### Calculated minimum direct gap, birefringence and electronic permittivity of crystals that contain sodium

This table brings together 6 crystals that contain sodium and reports their minimum direct gap, birefringence and electronic permittivity, which we compute with EV93 in VASP 6.6.1. A prior relaxation with PBEsol supplies the crystal structures for these calculations. Unlike the other columns, the mean atomic mass needs no calculation, since the formula fixes it.

```
crystal      structure  mean atomic mass (u)  minimum direct gap (eV)  birefringence, extraordinary less ordinary index  electronic relative permittivity
Na2ScH4ClO4     P4/nmm                 16.20                     5.35                                           -0.0332                             2.420
Na2BH4ClO4      P4/nmm                 13.36                     5.61                                           -0.0231                             2.307
NaMg2AlSe4       I-42m                 51.81                     3.30                                            0.0068                             4.272
Na2AlH4ClO4     P4/nmm                 14.70                     5.38                                           -0.0096                             2.270
Na2InH4ClO4     P4/nmm                 22.02                     4.06                                           -0.0186                             2.427
Na2GaH4ClO4     P4/nmm                 18.27                     4.92                                           -0.0163                             2.357
```

NaMg2AlSe4 has the highest electronic permittivity in the table, 4.272, and Na2AlH4ClO4 the lowest, 2.270. On the whole, the electronic permittivity grows with the mean atomic mass: where the mean atomic mass is higher, the electronic permittivity is mostly higher too. Compare Na2AlH4ClO4 with Na2BH4ClO4: the mean atomic mass of Na2AlH4ClO4, 14.70 u, exceeds that of Na2BH4ClO4, 13.36 u, yet the electronic permittivity of Na2AlH4ClO4, 2.270, is lower than the 2.307 of Na2BH4ClO4. Replacing one element by the next in its group moves the electronic permittivity up at some steps and down at others: Na2BH4ClO4 2.307, Na2AlH4ClO4 2.270, Na2GaH4ClO4 2.357, Na2InH4ClO4 2.427.

Whether all of these crystals can be made is a question that calculations of this kind do not answer, and some of them exist only on paper.